## Calculated values of reflectance at 589 nm, shear modulus, elastic constant C12 and elastic constant C44 across crystals that contain boron

The table below lists the reflectance at 589 nm, shear modulus, elastic constant C12 and elastic constant C44 of 6 crystals that contain boron, calculated with PBEsol in VASP.

| crystal | reflectance at 589 nm (%) | shear modulus (GPa) | C12 (GPa) | C44 (GPa) |
|---|---|---|---|---|
| CuBS2 (I-42d) | 29.2 | 67.34 | 98.71 | 84.29 |
| ScB3N4 (P-43m) | 21.3 | 70.60 | 207.34 | 57.17 |
| CuBSe2 (I-42d) | 35.0 | 52.43 | 76.92 | 66.14 |
| BAs (zinc blende) | 30.5 | 127.79 | 72.90 | 148.72 |
| B2AsP (P-4m2) | 29.8 | 143.75 | 26.09 | 165.30 |
| BP (zinc blende) | 29.0 | 163.56 | 80.76 | 188.34 |

The elastic constant C12 and the reflectance at 589 nm broadly move in opposite directions: crystals with a higher elastic constant C12 mostly show a lower reflectance at 589 nm. CuBSe2 and B2AsP go against this tendency. CuBSe2 has the higher elastic constant C12 (76.92 GPa against 26.09 GPa), yet its reflectance at 589 nm is higher (35.0 % against 29.8 %). The highest reflectance at 589 nm in the table belongs to CuBSe2, at 35.0 %, and the lowest to ScB3N4, at 21.3 %.